**Results for crystals of space group P4/nmm: band gaps**

Using the unnamed code with PBEsol, we computed the band gaps of 8 crystals of space group P4/nmm. The table gives the values. Unlike the other columns, the mean atomic mass followed directly from the formula.

```
crystal  band gap (eV)  mean atomic mass (u)
InSe2             0.00                    91
BaS               1.59                    85
BaBrF             4.67                    79
ZnSe              1.12                    72
Fe2As             0.00                    62
BaHCl             3.02                    58
Co2Si             0.00                    49
NH4Br             4.39                    16
```

Sorting the crystals by band gap did not bring the mean atomic mass into any clear order. Taking only the 3 crystals that contain barium gave a mean band gap of 3.09 eV. The other crystals averaged 1.10 eV. Calculated with PBEsol, band gaps are usually below the measured ones.